### Calculated band gap, formation energy, density and mean nearest-neighbour distance of crystals of space group I-4m2 that contain antimony

The table lists the band gap, formation energy, density and mean nearest-neighbour distance of 8 crystals of space group I-4m2 that contain antimony, calculated with LDA in Quantum ESPRESSO 7.5.

| crystal | band gap (eV) | formation energy (eV/atom) | density (g/cm³) | mean nearest-neighbour distance (Å) |
|---|---|---|---|---|
| LiLaSb2O7 | 0.31 | -2.185 | 5.722 | 2.022 |
| Ga3SbP2 | 0.45 | -0.252 | 4.923 | 2.402 |
| Al3Sb2P | 0.81 | -0.245 | 3.883 | 2.516 |
| Ga3SbN2 | 0.00 | -0.235 | 6.298 | 2.113 |
| GeSb2Se4 | 0.00 | -0.159 | 6.042 | 2.767 |
| AlIn2Sb3 | 0.23 | -0.101 | 5.439 | 2.720 |
| GaIn2Sb3 | 0.00 | -0.085 | 5.852 | 2.713 |
| In2BSb3 | 0.00 | 0.287 | 6.096 | 2.565 |

As a rule, though not without exception, the crystals with a larger band gap show a lower density. LiLaSb2O7 and AlIn2Sb3 run against this tendency. The band gap of LiLaSb2O7 is larger (0.31 eV against 0.23 eV), yet its density is higher (5.722 g/cm³ against 5.439 g/cm³). The density ranges from 3.883 g/cm³ for Al3Sb2P to 6.298 g/cm³ for Ga3SbN2.